For 9 crystals of space group C2, the minimum direct gaps were calculated with WC, using GPAW, and are listed in the table. These calculations start from structures that had already been relaxed with r2SCAN. The column for mean atomic mass needs no calculation, since the formula determines it.

```
crystal      minimum direct gap (eV)  mean atomic mass (u)
Li4HfCO6                        4.39                  26.2
Li4TiCO6                        4.20                  15.3
Li2TaNbO6                       3.79                  38.4
Hf3Si3N8                        1.80                  52.3
Sc3Al2InN6                      1.68                  32.3
Zr3Si3N8                        1.54                  33.6
Ga5As2P3                        1.22                  59.1
AlGaCdTe2S2                     1.16                  75.5
AlInCdTe2S2                     1.06                  81.9
```

As a rule, the minimum direct gap is smaller where the mean atomic mass is higher, though the trend is not strict. One exception is Li2TaNbO6. Its mean atomic mass of 38.4 u is higher than the 32.3 u of Sc3Al2InN6, but its minimum direct gap, 3.79 eV, is larger than that of Sc3Al2InN6, 1.68 eV.

On average, the minimum direct gap is 4.13 eV for the 3 crystals that contain lithium, and 1.41 eV for the rest. The minimum direct gap ranges from 1.06 eV for AlInCdTe2S2 to 4.39 eV for Li4HfCO6. The calculations do not settle whether these crystals can all be made, and some are purely hypothetical.